Here the calculated band gaps are shown for 19 crystals that contain oxygen. The values come from r2SCAN0 calculations carried out in the unnamed plane-wave code. Before these calculations, the structures had been relaxed with a different method, PBEsol. Unlike the other columns, the mean atomic mass needs no calculation, since it is fixed by the formula alone.

<table>
<tr><th>crystal</th><th>structure</th><th>mean atomic mass (u)</th><th>band gap (eV)</th></tr>
<tr><td>Al2O3</td><td>R-3c</td><td>20</td><td>9.330</td></tr>
<tr><td>Na6WSiO8</td><td>P2</td><td>30</td><td>5.573</td></tr>
<tr><td>Sc2GaInO6</td><td>R3</td><td>37</td><td>6.077</td></tr>
<tr><td>ZrTiGe2O6</td><td>I4mm</td><td>38</td><td>3.360</td></tr>
<tr><td>ScGaCu2O4</td><td>P-3m1</td><td>38</td><td>3.523</td></tr>
<tr><td>Sr2ZrTiO6</td><td>Fm-3m</td><td>41</td><td>5.124</td></tr>
<tr><td>LuAlGa2O6</td><td>R3</td><td>44</td><td>6.523</td></tr>
<tr><td>HfSiO4</td><td>Cmc2_1</td><td>45</td><td>7.397</td></tr>
<tr><td>LuZr2AlO7</td><td>Imma</td><td>45</td><td>3.591</td></tr>
<tr><td>LaAl2BiO6</td><td>P4/nbm</td><td>50</td><td>5.233</td></tr>
<tr><td>YNbCd2O6</td><td>Fm-3m</td><td>50</td><td>1.621</td></tr>
<tr><td>BaSrZr2O6</td><td>Pmm2</td><td>50</td><td>5.973</td></tr>
<tr><td>LuYZr2O7</td><td>Imma</td><td>51</td><td>5.127</td></tr>
<tr><td>BaSrHfTiO6</td><td>P4/nmm</td><td>55</td><td>4.396</td></tr>
<tr><td>Ba2YNbO6</td><td>Fm-3m</td><td>55</td><td>5.629</td></tr>
<tr><td>BaSrZrHfO6</td><td>P4/nmm</td><td>59</td><td>6.111</td></tr>
<tr><td>Ba2HfTiO6</td><td>Amm2</td><td>60</td><td>5.378</td></tr>
<tr><td>La3Sb5O12</td><td>I-43m</td><td>61</td><td>5.204</td></tr>
<tr><td>ZrHf3O8</td><td>P-4m2</td><td>63</td><td>7.200</td></tr>
</table>

For these crystals, the mean atomic mass does not follow the band gap in any clear way. Among the crystals, 3 contain yttrium. Their mean band gap is 4.126 eV, compared with 5.625 eV for the remaining ones.